In this example, VASP 6.6.1 and PBE were used to calculate the electron affinity, ionisation energy, mean nearest-neighbour distance and minimum direct gap for 12 sheets that contain selenium, and the results are collected in the table below.

```
crystal       electron affinity (eV)  ionisation energy (eV)  mean nearest-neighbour distance (Å)  minimum direct gap (eV)
Sc4Se3O3                       4.663                   5.481                               2.2488                      0.9
Al3Se2S                        3.914                   5.933                               2.3987                      2.0
Bi4Se3O3                       5.064                   5.776                               2.5140                      0.9
Hf2SnSeS5                      5.497                   6.276                               2.5581                      1.3
In3Se2S                        4.566                   6.039                               2.6272                      1.6
GaBiTe2Se                      4.380                   5.369                               2.6393                      1.1
HfSe2                          4.936                   5.569                               2.6848                      1.5
YGeSbSe4                       4.550                   5.796                               2.6849                      1.4
InGeSbSe4                      4.894                   5.393                               2.7168                      0.7
Bi2As4Te3Se6                   4.824                   5.538                               2.7286                      0.8
BiSb5Se9                       5.000                   5.500                               2.8507                      0.8
Sb4Te2Se3S                     4.712                   5.170                               2.8723                      0.8
```

Next, compare ionisation energy and minimum direct gap. In this table, a higher ionisation energy usually goes along with a larger minimum direct gap. Not every pair follows it. Compare Bi2As4Te3Se6 and GaBiTe2Se: the ionisation energy of Bi2As4Te3Se6 is 5.538 eV, that of GaBiTe2Se is 5.369 eV, but for the minimum direct gap we find 0.8 eV for Bi2As4Te3Se6 and 1.1 eV for GaBiTe2Se, so the minimum direct gap of Bi2As4Te3Se6 is smaller. Here is another way to group the data. Taking only the 4 crystals that contain sulfur, the mean minimum direct gap is 1.4 eV. All the others give 1.0 eV.